### Crystals of two elements and their calculated Young's modulus and Debye temperature

We calculate the Young's modulus and Debye temperature of 13 crystals of two elements with PET-OMat-S, using UPET 0.3.1, and collect the values in the table below.

\begin{tabular}{lrrr}
\hline
crystal & structure & Young's modulus (GPa) & elastic Debye temperature (K) \\
\hline
VW3 & Cmmm & 290.9 & 350 \\
AcLa & P4/mmm & 26.2 & 112 \\
Y4Se3 & R-3m & 81.7 & 271 \\
CdSb2 & Pna2\_1 & 36.9 & 164 \\
PdSi & CsCl type & 48.8 & 205 \\
La7Sc & P-6m2 & 22.3 & 120 \\
ThAl & Cmcm & 70.2 & 202 \\
Mn3Fe2 & I4/mmm & 188.4 & 438 \\
GeO2 & Pbcn & 309.6 & 702 \\
FePd3 & C2/m & 186.3 & 352 \\
ZrAg & R-3m & 49.7 & 182 \\
RuW & Pmma & 211.2 & 301 \\
Te5Se3 & I4/mmm & 37.2 & 160 \\
\hline
\end{tabular}

Crystals with a higher Debye temperature tend to have a higher Young's modulus as well, though the relation is not strict. The tendency does not hold for Mn3Fe2 and VW3. With 438 K against 350 K, Mn3Fe2 has the higher Debye temperature, yet its Young's modulus is lower: 188.4 GPa against 290.9 GPa.